This exercise uses 15 crystals that contain bismuth. Their effective electron mass and minimum direct gap come from calculations with PBEsol in VASP 6.6.1. The structures used here come from an earlier relaxation with PBE. Unlike the other values, the mean atomic mass follows directly from the formula. These calculations do not show whether all of these crystals can be made. Some exist only on paper.

| crystal | electron mass (mₑ) | minimum direct gap (eV) | mean atomic mass (u) |
|---|---|---|---|
| BiSbTe2S (C2/m) | 0.151 | 0.388 | 123.60 |
| SrCuBiSe3 (Cmcm) | 0.265 | 1.129 | 99.51 |
| Tl3BiF6 (Fm-3m) | 0.816 | 2.651 | 93.61 |
| SrCuBiO3 (Cmcm) | 0.428 | 1.350 | 68.02 |
| NaBiO2 (C2/m) | 0.509 | 1.582 | 65.99 |
| NaBiO2 (P2_1/m) | 0.439 | 1.754 | 65.99 |
| In3BiO6 (R3) | 0.860 | 2.263 | 64.94 |
| GaIn2BiO6 (R3) | 1.042 | 2.340 | 60.43 |
| Ca2TaBiO6 (I4/m) | 0.647 | 2.456 | 56.61 |
| LaAl2BiO6 (R3) | 0.379 | 3.241 | 49.78 |
| LiZr2BiO6 (P4/mmm) | 0.444 | 2.291 | 49.44 |
| Sc3BiO6 (R3) | 1.330 | 3.023 | 43.98 |
| Sc2AlBiO6 (R3) | 0.997 | 2.748 | 42.19 |
| Li2NbBiO6 (R3) | 0.797 | 1.504 | 41.18 |
| B3BiO6 (C2) | 0.949 | 4.171 | 33.74 |

As a rule, the mean atomic mass is lower in the crystals whose minimum direct gap is larger. The rule is not strict. Not every pair follows the trend. Take Tl3BiF6 and Li2NbBiO6, with a minimum direct gap of 2.651 eV and 1.504 eV. The mean atomic mass values are 93.61 u and 41.18 u. So the mean atomic mass of Tl3BiF6 is higher, against the trend.